**Lattice parameter a, density and band gap in crystals with the zinc-blende structure**

Listed are 7 crystals with the zinc-blende structure with their lattice parameter a, density and band gap, as calculated with vdW-DF-cx in VASP. The mean atomic mass follows directly from the composition and is not a result of the calculations.

<table>
<tr><th>crystal</th><th>a (Å)</th><th>mean atomic mass (u)</th><th>density (g/cm³)</th><th>band gap (eV)</th></tr>
<tr><td>SiC</td><td>4.3686</td><td>20.0</td><td>3.19</td><td>1.319</td></tr>
<tr><td>WN</td><td>4.6408</td><td>98.9</td><td>13.15</td><td>0.000</td></tr>
<tr><td>TiC</td><td>4.6997</td><td>29.9</td><td>3.83</td><td>0.380</td></tr>
<tr><td>HfN</td><td>4.8737</td><td>96.2</td><td>11.04</td><td>0.000</td></tr>
<tr><td>HfC</td><td>5.0085</td><td>95.3</td><td>10.07</td><td>0.203</td></tr>
<tr><td>BeTe</td><td>5.6455</td><td>68.3</td><td>5.04</td><td>1.950</td></tr>
<tr><td>SiSn</td><td>6.0286</td><td>73.4</td><td>4.45</td><td>0.463</td></tr>
</table>

The mean atomic mass broadly runs against the band gap: crystals whose band gap is larger mostly have a lower mean atomic mass. Although the band gap of BeTe is larger than that of SiC (1.950 eV against 1.319 eV), its mean atomic mass is higher (68.3 u against 20.0 u).